For 6 crystals that contain aluminium we compute the elastic constant C44, product of resistivity and mean free path and mean nearest-neighbour distance with PBE in VASP. The table gives the values.

```
crystal               C44 (GPa)  resistivity × mean free path (×10⁻¹⁶ Ω m²)  mean nearest-neighbour distance (Å)
AlCu3 (Cu3Au type)           84                                        7.11                               2.6098
AlCu3 (Fm-3m)               102                                        7.25                               2.5373
Sc2AlAg (F-43m)              11                                       21.94                               2.9554
TiAl2Ag (P4/mmm)             74                                       14.43                               2.8135
Al2Au (antifluorite)         50                                       10.31                               2.6233
LaAl2Pb2 (P-3m1)             29                                       20.17                               2.9830
```

AlCu3 (Fm-3m) has the highest elastic constant C44 in the table (102 GPa), and Sc2AlAg has the lowest elastic constant C44 (11 GPa). The product of resistivity and mean free path and the elastic constant C44 tend to run in opposite directions: where the product of resistivity and mean free path is larger, the elastic constant C44 is usually lower. AlCu3 (Fm-3m) departs from this tendency. Its product of resistivity and mean free path is larger than that of AlCu3 (Cu3Au type) (7.25 ×10⁻¹⁶ Ω m² against 7.11 ×10⁻¹⁶ Ω m²), but its elastic constant C44 is higher (102 GPa against 84 GPa).